**A table of band gap and electron affinity for films that contain lead**

Here we have 9 films that contain lead, and for each one the table lists the band gap and electron affinity, all calculated with HSE03 in VASP 6.6.1. For the structures, we used ones already relaxed with PBE, a separate method from the one used here.

| crystal | crystal structure | film | band gap (eV) | electron affinity (eV) |
|---|---|---|---|---|
| Pb5TeS4(11-20) | R-3m | 4.3 Å | 2.080 | 3.1 |
| SnPb2TeS2(11-20) | P3m1 | 4.3 Å | 1.756 | 3.2 |
| Pb2SeS(11-20) | R-3m | 8.6 Å | 1.742 | 3.3 |
| Pb3TeSe2(100) | Immm | 6.4 Å | 1.571 | 3.2 |
| GePbSe2(110) | P4/mmm | 6.0 Å | 1.395 | 3.3 |
| SnPbSe2(11-20) | R-3m | 8.7 Å | 1.241 | 3.6 |
| Pb3Te2S(10-10) | P-3m1 | 7.8 Å | 0.885 | 4.0 |
| SnPbSeS(11-20) | R3m | 6.4 Å | 0.691 | 3.9 |
| Mg4SnPb(110) | – | 10 Å, Sn at the surface | 0.251 | 3.4 |

On the whole, electron affinity and band gap pull in opposite directions, in the sense that crystals whose electron affinity is larger mostly have a smaller band gap. Not every pair fits. With 4.0 eV, Pb3Te2S(10-10) has a larger electron affinity than Mg4SnPb(110) (3.4 eV), and still its band gap of 0.885 eV is larger than that of Mg4SnPb(110), 0.251 eV. The 4 crystals that contain tin have a mean band gap of 0.985 eV, and the rest a mean of 1.535 eV.